# A table of elastic constant C33, Debye temperature and maximum zone-centre phonon frequency without LO shift for crystals that contain strontium

The elastic constant C33, Debye temperature and maximum zone-centre phonon frequency without LO shift shown below were not measured but calculated, with MACE-MPA-0 in MACE, for 12 crystals that contain strontium.

\begin{tabular}{lrrr}
\hline
crystal & C33 (GPa) & elastic Debye temperature (K) & max. phonon at Γ, no LO shift (cm⁻¹) \\
\hline
K2SrC2O6 (R-3m) & 41 & 354.72 & 1371.0 \\
Sr2ZrHfO6 (P4mm) & 207 & 429.44 & 778.7 \\
Sr2GePbO6 (P4/mmm) & 235 & 452.73 & 742.1 \\
Sr2HfNbO6 (P4/m) & 338 & 484.94 & 672.7 \\
Sr3Nb2SnO9 (P4/mmm) & 288 & 499.06 & 621.4 \\
Sr3Ta2SnO9 (P4/mmm) & 272 & 441.25 & 620.5 \\
Sr2VAsO6 (P4/mmm) & 227 & 542.38 & 434.0 \\
SrLi3AuSb2 (R3m) & 89 & 210.45 & 368.0 \\
SrZrAl4Pd4 (P4mm) & 118 & 239.15 & 360.8 \\
SrMgS2 (P4/mmm) & 117 & 392.22 & 277.8 \\
SrPbO2 (P4/mmm) & 162 & 292.72 & 225.0 \\
Ba2SrBiP (P4/mmm) & 62 & 159.39 & 178.6 \\
\hline
\end{tabular}

Of all the crystals listed, Sr2VAsO6 has the highest Debye temperature (542.38 K) and Ba2SrBiP the lowest (159.39 K). There is a clear trend between the elastic constant C33 and the Debye temperature. On the whole, the crystals with a higher elastic constant C33 also show a higher Debye temperature. We should not expect the rule to hold for every pair. For Sr2HfNbO6 and Sr2VAsO6, the elastic constant C33 values are 338 GPa and 227 GPa, so Sr2HfNbO6 has the higher one, but the Debye temperature values are 484.94 K and 542.38 K, and the Debye temperature of Sr2HfNbO6 is lower. We see the same kind of exception when we compare SrLi3AuSb2 with K2SrC2O6. The elastic constant C33 of SrLi3AuSb2 is higher, 89 GPa rather than 41 GPa, but its Debye temperature is lower, with 210.45 K for SrLi3AuSb2 and 354.72 K for K2SrC2O6.